# Crystals that contain lithium: calculated heat capacity at 300 K and formation energy

Below are heat capacity at 300 K and formation energy of 11 crystals that contain lithium. They come from PET-OMAD-S calculations run in UPET 0.3.1. These results do not tell us whether every crystal here can be made. Some of them exist only on paper.

| crystal | isobaric heat capacity at 300 K (J/(K·mol of atoms)) | formation energy (eV/atom) |
|---|---|---|
| LiAl (Fd-3m) | 22.37 | -0.1710 |
| LiGa (Fd-3m) | 23.52 | -0.3431 |
| Li3Au (Fm-3m) | 23.03 | -0.3641 |
| LiGa2CuTe4 (I-4) | 23.70 | -0.3954 |
| Li4ZnCd3As4 (P-43m) | 23.60 | -0.4734 |
| LiBeAs (P4/nmm) | 21.50 | -0.4987 |
| Li4Zn4As3P (P-43m) | 22.88 | -0.5136 |
| Li2AuSn (F-43m) | 23.47 | -0.5558 |
| LiMgRhSn (F-43m) | 23.15 | -0.5591 |
| Li9Bi2Sb (Immm) | 23.48 | -0.5981 |
| Li2GaPt (F-43m) | 22.34 | -0.6389 |

In these data, the formation energy does not follow the heat capacity at 300 K in any clear way. LiAl has the highest formation energy in the table, at -0.1710 eV/atom. Li2GaPt has the lowest, at -0.6389 eV/atom.